Distance to the site's neighbours, substitution energy and change in volume per atom across cadmium-doped crystals

For 7 cadmium-doped crystals I calculated the distance to the site's neighbours, substitution energy and change in volume per atom with HSE06, using the unnamed code, and collected the results below.

<table>
<tr><th>crystal</th><th>crystal structure</th><th>defect</th><th>mean distance to neighbours (Å)</th><th>substitution energy (eV)</th><th>change in volume (%)</th></tr>
<tr><td>MgIn7</td><td>Fm-3m</td><td>Cd-doped, cell of 32 atoms</td><td>3.339</td><td>0.306</td><td>0.473</td></tr>
<tr><td>Ti3In</td><td>P6_3/mmc</td><td>Cd-doped, cell of 24 atoms</td><td>2.934</td><td>1.046</td><td>-0.057</td></tr>
<tr><td>Ta2O5</td><td>C2/c</td><td>Cd-doped, cell of 28 atoms</td><td>2.263</td><td>12.825</td><td>3.365</td></tr>
<tr><td>Ga2S3</td><td>P6_1</td><td>Cd-doped, cell of 30 atoms</td><td>2.537</td><td>1.301</td><td>1.908</td></tr>
<tr><td>AuSn</td><td>NiAs type</td><td>Cd-doped, cell of 32 atoms</td><td>2.933</td><td>0.511</td><td>0.830</td></tr>
<tr><td>Ti2InN</td><td>P6_3/mmc</td><td>Cd-doped, cell of 32 atoms</td><td>3.018</td><td>0.205</td><td>0.278</td></tr>
<tr><td>AlCo</td><td>CsCl type</td><td>Cd-doped, cell of 32 atoms</td><td>2.528</td><td>2.800</td><td>2.047</td></tr>
</table>

- Substitution energy and distance to the site's neighbours tend to move in opposite directions here. The crystals with a higher substitution energy mostly show a smaller distance to the site's neighbours.
- Cd-doped MgIn7 and Cd-doped Ti2InN go against this. Cd-doped MgIn7 has the higher substitution energy of the two (0.306 eV against 0.205 eV), yet its distance to the site's neighbours is larger: 3.339 Å against 3.018 Å.
- Cd-doped Ta2O5 has the highest substitution energy in the table at 12.825 eV, and Cd-doped Ti2InN the lowest at 0.205 eV.

These are neutral defects, and the energies assume atoms are taken from or returned to the pure elements.